**Nickel-doped crystals: distance to the site's neighbours and maximum atomic spin moment**

The table below lists the distance to the site's neighbours and maximum atomic spin moment of 8 nickel-doped crystals. All values were calculated with PBE using VASP 6.6.1.

| crystal | crystal structure | defect | mean distance to neighbours (Å) | max. spin moment of an atom (μB) |
|---|---|---|---|---|
| AlFe3 | Fm-3m | Ni-doped, cell of 32 atoms | 2.4800 | 2.4 |
| Al3GaB2P6 | Cm | Ni-doped, cell of 36 atoms | 2.1916 | 0.3 |
| Fe6PdPt | P4/mmm | Ni-doped, cell of 32 atoms | 2.5699 | 2.7 |
| CaMn2O4 | Fddd | Ni-doped, cell of 28 atoms | 2.1048 | 3.5 |
| FeCo | CsCl type | Ni-doped, cell of 32 atoms | 2.4787 | 2.8 |
| Li2HfWO6 | R3 | Ni-doped, cell of 40 atoms | 2.0764 | 1.3 |
| Li2TaNbO6 | R3 | Ni-doped, cell of 40 atoms | 2.1573 | 1.1 |
| FeCo2Ge | Heusler | Ni-doped, cell of 32 atoms | 2.4735 | 2.9 |

The distance to the site's neighbours ranges from 2.0764 Å for Ni-doped Li2HfWO6 to 2.5699 Å for Ni-doped Fe6PdPt. In this table the maximum atomic spin moment and the distance to the site's neighbours show no clear relation to each other. The 4 crystals that contain iron have a mean distance to the site's neighbours of 2.5005 Å, while the others average 2.1325 Å.